This table holds elastic constant C44, bulk modulus, Poisson's ratio and elastic constant C11 for 11 crystals that contain carbon. The calculations used PET-OMat-S as implemented in UPET 0.3.1.

```
crystal     structure  C44 (GPa)  bulk modulus (GPa)  Poisson's ratio  C11 (GPa)
TaAlSiC           R3m       72.4                 160           0.2795     282.92
SiSnC2           P3m1       99.8                 157           0.2028     317.19
Lu3TlC          Pm-3m       70.4                  85           0.1527     201.92
HfSi2C3         I-4m2       16.8                 180           0.3723     365.84
HfSnC2           P3m1       50.7                 137           0.3153     223.27
YGa2Ni2C       I4/mmm       38.9                 121           0.3658     142.54
VSbC2          P6_3mc       27.0                 108           0.3417     199.78
HfTaAlC         P-3m1      112.6                 155           0.2264     286.88
Si4Ge2SnC3      I-4m2       96.7                 114           0.2563     176.26
ZrMo2CN2       I4/mmm       70.7                 262           0.3275     368.17
V2AlC             R3m      129.9                 168           0.2041     335.78
```

Across the table, the Poisson's ratio ranges from 0.1527 for Lu3TlC to 0.3723 for HfSi2C3. In most cases, the crystal with the higher Poisson's ratio has the lower elastic constant C44. Not all crystals follow this. HfTaAlC has a higher Poisson's ratio than Lu3TlC, 0.2264 against 0.1527. Its elastic constant C44, 112.6 GPa, is still higher than the 70.4 GPa of Lu3TlC.